**Exercise: density and lattice parameter a across crystals of space group P6/mmm that contain mercury**

The table below lists the calculated density and lattice parameter a of 6 crystals of space group P6/mmm that contain mercury, obtained with PET-MAD-S 1.6 in UPET 0.3.1. Keep in mind that the mean atomic mass follows from the formula alone.

```
crystal  density (g/cm³)  mean atomic mass (u)   a (Å)
YHg2              11.344                   163  4.8422
LaHg2             11.270                   180  5.0533
SrHg2              9.431                   163  5.0539
Hg                12.247                   201  5.4732
CaHg2              9.635                   147  4.9526
LiHgC12            3.395                    25  4.2754
```

Lattice parameter a and mean atomic mass tend to move together here, a larger lattice parameter a mostly coming with a higher mean atomic mass. SrHg2 runs against this trend. Its lattice parameter a is larger than that of LaHg2 (5.0539 Å against 5.0533 Å), yet its mean atomic mass is lower (163 u against 180 u). The lattice parameter a ranges from 4.2754 Å for LiHgC12 up to 5.4732 Å for Hg.